Listed here are mean nearest-neighbour distance and band gap for 9 sheets that contain iodine. They were obtained from calculations with CP2K at the LDA level.

| crystal | form | mean nearest-neighbour distance (Å) | band gap (eV) |
|---|---|---|---|
| Cd2AsI | single layer | 2.648 | 0.3 |
| LaYGeI2 | 2 layers | 3.021 | 0.0 |
| ZnHgI4 | single layer | 2.842 | 1.1 |
| MnI2 | 2 layers | 2.841 | 0.9 |
| Cr2I2Br3Cl | single layer | 2.459 | 1.3 |
| CaSnI2F2 | single layer | 2.660 | 2.2 |
| GeIBr | turned 180°, I over Ge | 2.848 | 1.8 |
| CrI3 | single layer | 2.679 | 1.2 |
| TiIN | single layer | 2.247 | 0.0 |

Within this set, the mean nearest-neighbour distance does not follow the band gap in any evident way. LaYGeI2 has the largest mean nearest-neighbour distance in this set (3.021 Å). The smallest value is that of TiIN (2.247 Å).